# Single layers: net spin moment per atom and density of states near the Fermi level

What follows is a table of net spin moment per atom and density of states near the Fermi level for 11 single layers, computed with PBEsol in the unnamed plane-wave code.

| crystal | net moment per atom (μB) | DOS within 0.2 eV of the Fermi level (states/eV per atom) |
|---|---|---|
| ReW2MoSeS7 | 0.06 | 0.5 |
| VBiSb2Br2 | 0.14 | 0.6 |
| ZrVTeSe3 | 0.20 | 0.6 |
| FeNiO4 | 0.33 | 0.4 |
| CrNiS2Br2 | 0.46 | 0.4 |
| CoPd5I2 | 0.48 | 1.2 |
| CrCoS2Br2 | 0.49 | 0.2 |
| VClO | 0.67 | 0.8 |
| Mn2TeSe | 0.70 | 0.6 |
| CdFePBr | 0.76 | 0.5 |
| Mn2SbPSe6 | 0.80 | 0.4 |

The net spin moment per atom ranges from 0.06 μB for ReW2MoSeS7 up to 0.80 μB for Mn2SbPSe6. I could not find any clear connection between the density of states near the Fermi level and the net spin moment per atom in these crystals.